Young's modulus, bulk modulus, maximum zone-centre phonon frequency without LO shift and Debye temperature of crystals that contain titanium

We collect here the Young's modulus, bulk modulus, maximum zone-centre phonon frequency without LO shift and Debye temperature of 14 crystals that contain titanium. Each value was computed with PET-OMat-S using UPET.

| crystal | structure | Young's modulus (GPa) | bulk modulus (GPa) | max. phonon at Γ, no LO shift (cm⁻¹) | elastic Debye temperature (K) |
|---|---|---|---|---|---|
| Ti2Al5Pt | P2 | 102.0 | 120.06 | 354 | 346 |
| Ti2NbMoC4 | R3m | 423.1 | 279.95 | 681 | 767 |
| TiCrCN | R3m | 267.2 | 214.76 | 666 | 679 |
| ZrTiGe2 | Pmma | 106.3 | 110.90 | 277 | 313 |
| ZrTi2MoC4 | C2/m | 422.3 | 257.49 | 696 | 777 |
| ScTiN2 | P4/mmm | 389.6 | 226.29 | 581 | 871 |
| HfTiTa2Si8 | P2 | 266.8 | 158.53 | 403 | 510 |
| Ti3Mo2C2N3 | R3m | 343.8 | 269.53 | 661 | 690 |
| ZrTiTa2Si4 | Pmmm | 132.3 | 151.54 | 392 | 330 |
| TiAlAg | P6_3/mmc | 139.3 | 106.50 | 301 | 389 |
| TiRu2W | P4/mmm | 282.9 | 249.54 | 269 | 404 |
| Hf4TiNbN6 | P3m1 | 348.9 | 258.12 | 540 | 509 |
| Ti2NbRu3 | P4/mmm | 238.6 | 213.52 | 326 | 428 |
| TiTaO4 | Pmmm | 244.2 | 218.02 | 706 | 536 |

Where the Debye temperature is higher, the maximum zone-centre phonon frequency without LO shift is usually higher as well. The trend does not hold for ScTiN2 relative to TiTaO4. The Debye temperature is higher for ScTiN2 (871 K) than for TiTaO4 (536 K). The maximum zone-centre phonon frequency without LO shift of ScTiN2 (581 cm⁻¹) is nonetheless lower than that of TiTaO4 (706 cm⁻¹). Crystals that contain carbon number 4 in this table. Their mean maximum zone-centre phonon frequency without LO shift is 676 cm⁻¹, compared with 415 cm⁻¹ for the others.

Not every crystal considered here is known to be producible. Calculations of this type cannot decide that question, and some of the crystals exist only in theory.